Calculated elastic constant C11, maximum zone-centre phonon frequency without LO shift and Young's modulus of crystals that contain tin

Listed are 14 crystals that contain tin and their elastic constant C11, maximum zone-centre phonon frequency without LO shift and Young's modulus. The calculations used PET-MAD-S 1.6 and were carried out in UPET.

```
crystal,C11 (GPa),"max. phonon at Γ, no LO shift (cm⁻¹)",Young's modulus (GPa)
Si6SnC7 (R3m),420,928.67,366
Si5Ge5Sn2C2 (R3m),142,755.52,120
Sn3N4 (P31c),185,751.28,124
SiSnC (P3m1),205,737.98,162
Ge4SnC (P3m1),103,623.35,87
SnC (zinc blende),203,544.99,211
Si9Sn (I-4m2),152,497.72,123
Si5GeSn2 (P3m1),112,472.19,90
K4SnS4 (P-43m),40,327.71,28
LiAlSn (half-Heusler),89,282.12,92
Mg2SnPCl3 (P4/mmm),111,272.44,69
CdSnBiSb (R3m),66,184.24,35
Sn3Te2S (I4/mmm),69,129.77,52
NaSnIBr2 (P4/mmm),47,77.14,18
```

As a rule here, the maximum zone-centre phonon frequency without LO shift is higher in crystals whose Young's modulus is higher. Not every crystal fits. SnC has the higher Young's modulus (211 GPa, against 120 GPa for Si5Ge5Sn2C2) but the lower maximum zone-centre phonon frequency without LO shift (544.99 cm⁻¹, against 755.52 cm⁻¹). Taken as a group, the 5 crystals that contain carbon have a mean maximum zone-centre phonon frequency without LO shift of 718.10 cm⁻¹. The remaining crystals have a mean of 332.73 cm⁻¹.